### Computed density of states near the Fermi level, mean nearest-neighbour distance and work function of films that contain nickel

Here are the density of states near the Fermi level, mean nearest-neighbour distance and work function for 10 films that contain nickel. All values were calculated with PBEsol, using SIESTA.

```
crystal          crystal structure                     film  DOS within 0.2 eV of the Fermi level (states/eV per atom)  mean nearest-neighbour distance (Å)  work function (eV)
Ni4Au2SiSn(110)                  –   9 Å, Si at the surface                                                      0.713                                 2.47                5.02
Ni3Ag2Mo5(101)                   –  11 Å, Ag at the surface                                                      1.113                                 2.53                5.00
Ni3Pt2Mo5(101)                   –  11 Å, Pt at the surface                                                      1.043                                 2.53                4.95
CoNiAs2(11-20)                   –   7 Å, Co at the surface                                                      0.561                                 2.31                4.90
CoNiSi4(100)                  C2/m                   12.3 Å                                                      0.256                                 2.29                4.88
Co2Ni3Mo5(101)                   –  11 Å, Co at the surface                                                      1.042                                 2.55                4.76
NiMo(101)                        –  11 Å, Ni at the surface                                                      0.998                                 2.56                4.64
NiCu2Ag(100)                 I-4m2                    7.4 Å                                                      0.637                                 2.51                4.52
Al2InNi3(11-20)                  –   8 Å, In at the surface                                                      0.677                                 2.44                4.06
Zr2TiNi3(010)                    –  15 Å, Ti at the surface                                                      1.002                                 2.55                3.59
```

As a rule, a higher density of states near the Fermi level goes with a larger mean nearest-neighbour distance in this table, with some exceptions. This does not hold for Ni3Ag2Mo5(101) and NiMo(101). Although Ni3Ag2Mo5(101) has a higher density of states near the Fermi level, 1.113 states/eV per atom against 0.998 states/eV per atom, its mean nearest-neighbour distance of 2.53 Å is smaller than the 2.56 Å of NiMo(101). The mean nearest-neighbour distance ranges from 2.29 Å for CoNiSi4(100) to 2.56 Å for NiMo(101).